The density, mean nearest-neighbour distance, density of states near the Fermi level and formation energy below are computed values. We got them with r2SCAN in VASP 6.6.1, for 11 crystals of space group P3m1.

| crystal | density (g/cm³) | mean nearest-neighbour distance (Å) | DOS within 0.2 eV of the Fermi level (states/eV per atom) | formation energy (eV/atom) |
|---|---|---|---|---|
| Al2InBSb4 | 4.927 | 2.563 | 0.1 | 0.083 |
| Ni2Ir3RuSi3 | 11.397 | 2.357 | 0.6 | -0.190 |
| InCuAu2Sn | 11.514 | 2.724 | 0.3 | -0.075 |
| Al3NiPt | 7.526 | 2.469 | 0.2 | -0.862 |
| MgCd2CuS4 | 4.046 | 2.426 | 0.4 | -0.806 |
| HfMo2CN2 | 10.555 | 2.171 | 0.5 | -0.652 |
| HfTaWN3 | 15.059 | 2.195 | 0.4 | -0.923 |
| HfNbAlN3 | 9.124 | 2.115 | 0.2 | -1.467 |
| WMo | 14.282 | 2.709 | 0.7 | 0.436 |
| HfVC | 9.896 | 2.127 | 0.6 | -0.572 |
| TaNbMoC3 | 10.278 | 2.212 | 0.5 | -0.436 |

Now compare the mean nearest-neighbour distance with the formation energy. A larger mean nearest-neighbour distance mostly comes with a higher formation energy. The trend isn't perfect. Compare Al3NiPt with HfVC. Mean nearest-neighbour distance: 2.469 Å and 2.127 Å. Formation energy: -0.862 eV/atom and -0.572 eV/atom. So Al3NiPt has the larger mean nearest-neighbour distance, but its formation energy is lower. For the mean nearest-neighbour distance, the two ends are InCuAu2Sn at 2.724 Å and HfNbAlN3 at 2.115 Å. One thing to keep in mind. These calculations do not tell us whether every one of these crystals can be made. Some exist only on paper.